9 crystals of space group F-43m with their density and volume per atom, calculated with PBE in VASP.

```
crystal  density (g/cm³)  volume per atom (Å³)
HfAu4Sb            14.89                  20.2
Ta2Be              10.65                  19.3
TaPSe4              7.43                  19.7
Al4Pt               5.33                  18.9
WGe5                4.77                  31.7
SnBr4Cl             4.74                  27.6
MoSi5               4.61                  14.2
MnSi4C              3.63                  13.7
Mg4TiN              1.65                  26.7
```

WGe5 tops the table in volume per atom with 31.7 Å³, and MnSi4C comes last with 13.7 Å³. Volume per atom and density show no clear relation in this table. The density in g/cm³ is 1.6605 times the mean atomic mass in u divided by the volume per atom in Å³.